Table of electron affinity, ionisation energy and band gap for films that contain carbon

Below are the electron affinity, ionisation energy and band gap of 15 films that contain carbon, all calculated with PBE using GPAW. The geometries come from a prior relaxation carried out with PBEsol.

```
crystal,crystal structure,film,electron affinity (eV),ionisation energy (eV),band gap (eV)
ZrSiC2(10-10),P6_3mc,14.2 Å,3.00,3.20,0.196
Si2GeSnC2(010),Cm,6.9 Å,4.44,4.70,0.258
In2TeC(11-20),R3m,5.9 Å,4.12,4.44,0.313
Al2CO(11-20),R3m,6.5 Å,4.59,4.96,0.367
HfSiC2(11-20),R3m,11.5 Å,3.11,3.59,0.481
Si2GeC(11-20),R3m,3.5 Å,4.13,5.00,0.871
Si2CSO(010),Cc,9.3 Å,3.92,5.97,2.048
SnC(110),zinc blende,"7.1 Å, H-capped",2.26,4.51,2.249
SiC(10-10),P6_3mc,"8.0 Å, H-capped",2.29,5.04,2.747
Li4PC2N3(110),Amm2,8.0 Å,1.84,4.89,3.048
NaC(110),I4_1/acd,11.8 Å,1.71,4.92,3.210
CaMgC2N4(010),C2/m,6.9 Å,1.66,4.98,3.321
Si2CN4(100),Aea2,8.3 Å,2.75,6.31,3.563
CsCNO(001),Pnma,11.2 Å,1.22,5.66,4.436
CO2(001),P4_12_12,7.0 Å,3.23,8.64,5.410
```

- The band gap is largest for CO2(001) (5.410 eV) and smallest for ZrSiC2(10-10) (0.196 eV).
- The band gap and the ionisation energy tend to move together in this set: crystals with a larger band gap usually have a higher ionisation energy.
- Against this trend, SnC(110) has an ionisation energy of 4.51 eV, which is lower than the 4.96 eV of Al2CO(11-20), although its band gap of 2.249 eV is larger than the 0.367 eV of Al2CO(11-20).
- The 4 crystals that contain nitrogen have a mean band gap of 3.592 eV, the others a mean of 1.650 eV.